We calculate electron affinity, ionisation energy and minimum direct gap for 11 films with (010) faces with PBE, running CP2K, and list the results below. Before these calculations, another method, PBEsol, relaxes the crystal structures.

```
crystal         crystal structure              film  electron affinity (eV)  ionisation energy (eV)  minimum direct gap (eV)
Sc3InN4(010)                 C2/m             6.4 Å                     3.1                    4.16                      1.1
GeSnTeSe(010)                  Cm             4.2 Å                     3.8                    4.53                      0.8
GaCuTeSe(010)                  Cc             8.2 Å                     3.9                    4.94                      1.1
SiGeO4(010)                P2_1/c             4.3 Å                     5.6                    8.78                      3.2
SiGe5(010)                   Imm2  12.0 Å, H-capped                     3.7                    4.45                      1.0
AlGaInN3(010)                  Cm             9.7 Å                     4.2                    5.45                      1.4
SrTaNO2(010)               Pmc2_1             5.7 Å                     0.8                    3.65                      3.1
HfSnO4(010)                  Cmmm            13.7 Å                     5.7                    7.39                      1.8
AlGa2AsP2(010)               Imm2             5.9 Å                     5.1                    5.40                      0.6
AlBN2(010)                     Cm             6.7 Å                     2.7                    4.81                      2.1
SiGe(010)                      Cm   3.9 Å, H-capped                     2.9                    5.06                      2.1
```

- The minimum direct gap spans from 0.6 eV for AlGa2AsP2(010) to 3.2 eV for SiGeO4(010).
- The electron affinity does not follow the minimum direct gap in any clear way here.
- For the 3 entries that contain oxygen, the mean minimum direct gap comes to 2.7 eV. The other entries give 1.3 eV.